## Screening crystals of space group I4/mmm by density of states near the Fermi level and mean nearest-neighbour distance

Here we give the density of states near the Fermi level and mean nearest-neighbour distance for 10 crystals of space group I4/mmm. These are calculated values, obtained with r2SCAN in VASP.

| crystal | DOS within 0.2 eV of the Fermi level (states/eV per atom) | mean nearest-neighbour distance (Å) |
|---|---|---|
| GaSe | 0.09 | 2.47 |
| SrIn4 | 0.23 | 3.04 |
| Zn2Ge2Pb | 0.26 | 2.71 |
| CdCu2S2 | 0.27 | 2.51 |
| Zn3Ge | 0.29 | 2.79 |
| LuAu2 | 0.31 | 2.94 |
| Sc2BC2 | 0.35 | 1.78 |
| Cd5Te4Se | 0.36 | 2.93 |
| Cu2Pb | 0.39 | 2.63 |
| Al2Pb | 0.44 | 2.93 |

The mean nearest-neighbour distance ranges from 1.78 Å for Sc2BC2 to 3.04 Å for SrIn4. The density of states near the Fermi level and the mean nearest-neighbour distance appear to vary independently here.